Below are 12 point defects in crystals that contain zirconium. For each one the table gives the change in volume per atom, density of states near the Fermi level and distance to the site's neighbours, as calculated with PBEsol in GPAW 26.7.0.

| crystal | crystal structure | defect | change in volume (%) | DOS within 0.4 eV of the Fermi level (states/eV per atom) | mean distance to neighbours (Å) |
|---|---|---|---|---|---|
| ZrNbN2 | Pmma | 25% O | 0.36 | 0.309 | 2.2659 |
| Zr2CS | P6_3/mmc | Se-doped, cell of 32 atoms | 0.83 | 0.225 | 2.7020 |
| ZrTa2C3 | P-3m1 | W-doped, cell of 24 atoms | -0.67 | 0.310 | 2.2110 |
| Zr | P6/mmm | 11.1% Ti | -2.59 | 1.088 | 3.0712 |
| Zr2ZnPt | P4mm | 25% Al | 0.73 | 0.597 | 2.8023 |
| ZrHfN2 | Pmma | 25% W | -2.19 | 0.326 | 2.1978 |
| ZrSi | Pnma | 25% Al, −1.6% biaxial strain in the (001) plane | 1.89 | 0.376 | 2.7193 |
| ZrCo2 | cubic Laves | 25% Mo | 9.16 | 1.085 | 2.4417 |
| ZrV2 | I4_1/amd | 12.5% Hf, −1.2% biaxial strain in the (001) plane | -0.17 | 1.791 | 3.0276 |
| ZrMn4Al8 | I4/mmm | 12.5% Ga | -0.03 | 0.677 | 2.8349 |
| Zr10AlGaSn6 | P-31m | 10% Hf | -0.23 | 0.599 | 3.0008 |
| ZrGa3 | I4/mmm | Sc-doped, cell of 36 atoms | 0.03 | 0.313 | 2.8893 |

For these crystals, change in volume per atom and distance to the site's neighbours do not follow each other in any clear way. The largest change in volume per atom in the table belongs to ZrCo2 with 25% Mo (9.16 %). The smallest change in volume per atom belongs to Zr with 11.1% Ti (-2.59 %).